**Calculated net spin moment per atom and formation energy of crystals that contain niobium**

This table gives the net spin moment per atom and formation energy of 8 crystals that contain niobium. The figures were calculated, using PBEsol within VASP. The mean atomic mass in the table is not a calculated result. It follows directly from the chemical formula.

| crystal | net moment per atom (μB) | formation energy (eV/atom) | mean atomic mass (u) |
|---|---|---|---|
| NbCo2 (CdI2 type) | 0.88 | 0.2492 | 70.26 |
| NbMn (Cmmm) | 0.27 | 0.0828 | 73.92 |
| NbAl2Co8W (P3m1) | 0.23 | -0.2033 | 66.85 |
| TaNbIr4Mo2Si4 (Pm) | 0.07 | -0.7222 | 112.25 |
| Ti2NbVS8 (Pmmm) | 0.04 | -1.0461 | 41.34 |
| TaNb2VO8 (C222) | 0.18 | -2.6151 | 45.47 |
| TiNb2VO8 (Cmm2) | 0.24 | -2.7660 | 34.38 |
| HfTi2NbO8 (C222) | 0.04 | -3.1334 | 41.26 |

For the formation energy, the extremes are NbCo2 (0.2492 eV/atom) and HfTi2NbO8 (-3.1334 eV/atom), the former being the highest and the latter the lowest. There is a tendency, rather than a strict rule, for a higher mean atomic mass to accompany a higher formation energy. Compare TaNbIr4Mo2Si4 with NbCo2. The mean atomic mass is 112.25 u for TaNbIr4Mo2Si4 and 70.26 u for NbCo2, so TaNbIr4Mo2Si4 has the higher mean atomic mass, but its formation energy is lower: -0.7222 eV/atom against 0.2492 eV/atom. Of the crystals in the table, 3 contain oxygen. Their formation energy averages -2.8382 eV/atom, against -0.3279 eV/atom for the others. Although Ti2NbVS8 and HfTi2NbO8 are almost matched in mean atomic mass (41.34 u versus 41.26 u), they are well apart in formation energy (-1.0461 eV/atom versus -3.1334 eV/atom).